# Crystals that contain beryllium, calculated volume per atom, band gap and elastic constant C12

We ran r2SCAN calculations in the unnamed plane-wave code for 12 crystals that contain beryllium. The table shows the resulting volume per atom, band gap and elastic constant C12.

```
crystal     structure  volume per atom (Å³)  band gap (eV)  C12 (GPa)
BeCdHgSe3        P3m1                 24.94           0.65       39.0
BaBe3O4         P-62c                 10.79           4.80      100.7
ZnBe3Te2S2        R3m                 19.77           2.07       41.9
TiBeCo2       Heusler                 10.64           0.00      128.4
ZrHfBe10       P6/mmm                 10.26           0.00       84.6
BeSO4             I-4                 11.63           7.89      −22.1
BeCd5Se3S3       P3m1                 25.13           1.10       45.2
MgBe3O4          P3m1                  8.06           5.59      109.8
MgBe3           P-6m2                 11.61           0.00       52.1
BeSeO4            I-4                 12.86           5.19      −12.3
HfBe5          P6/mmm                 10.12           0.00       84.0
ZnBeTeSe         P3m1                 22.67           1.84       39.9
```

TiBeCo2 has the highest elastic constant C12 here (128.4 GPa). BeSO4 has the lowest (−22.1 GPa). Crystals with a larger volume per atom mostly have a lower elastic constant C12. BeCd5Se3S3 and BeSO4 go against this tendency. BeCd5Se3S3 has the larger volume per atom (25.13 Å³ against 11.63 Å³), but its elastic constant C12 is higher (45.2 GPa against −22.1 GPa). The 3 crystals that contain sulfur have a mean elastic constant C12 of 21.7 GPa. The others average 69.6 GPa.